Minimum direct gap, electron affinity and ionisation energy of films that contain cadmium

The table lists the minimum direct gap, electron affinity and ionisation energy of 6 films that contain cadmium, calculated with MS2 in GPAW 26.7.0. Structures used here come from an earlier relaxation with PBEsol.

```json
[
  {"crystal": "CdZnS2(11-20)", "crystal structure": "P3m1", "film": "7.9 Å", "minimum direct gap (eV)": 2.53, "electron affinity (eV)": 3.763, "ionisation energy (eV)": 6.297},
  {"crystal": "Cd2AsI(11-20)", "crystal structure": "R3m", "film": "4.5 Å", "minimum direct gap (eV)": 2.50, "electron affinity (eV)": 3.274, "ionisation energy (eV)": 5.641},
  {"crystal": "ZnCdTe2(110)", "crystal structure": "I-42d", "film": "11.1 Å", "minimum direct gap (eV)": 1.74, "electron affinity (eV)": 3.583, "ionisation energy (eV)": 5.325},
  {"crystal": "Cd2TeSe(11-20)", "crystal structure": "R3m", "film": "11.1 Å", "minimum direct gap (eV)": 1.45, "electron affinity (eV)": 4.079, "ionisation energy (eV)": 5.531},
  {"crystal": "CdTe(10-10)", "crystal structure": "wurtzite", "film": "15.8 Å", "minimum direct gap (eV)": 1.38, "electron affinity (eV)": 3.997, "ionisation energy (eV)": 5.378},
  {"crystal": "CdHgTeSe(11-20)", "crystal structure": "R3m", "film": "6.7 Å", "minimum direct gap (eV)": 1.12, "electron affinity (eV)": 4.226, "ionisation energy (eV)": 5.351}
]
```

Of all entries, CdZnS2(11-20) has the largest minimum direct gap (2.53 eV) and CdHgTeSe(11-20) the smallest (1.12 eV). The minimum direct gap and the electron affinity tend to move in opposite directions: a larger minimum direct gap usually goes with a smaller electron affinity. CdZnS2(11-20) and Cd2AsI(11-20) go against this tendency. The minimum direct gap of CdZnS2(11-20) is larger (2.53 eV against 2.50 eV), yet its electron affinity is larger: 3.763 eV against 3.274 eV.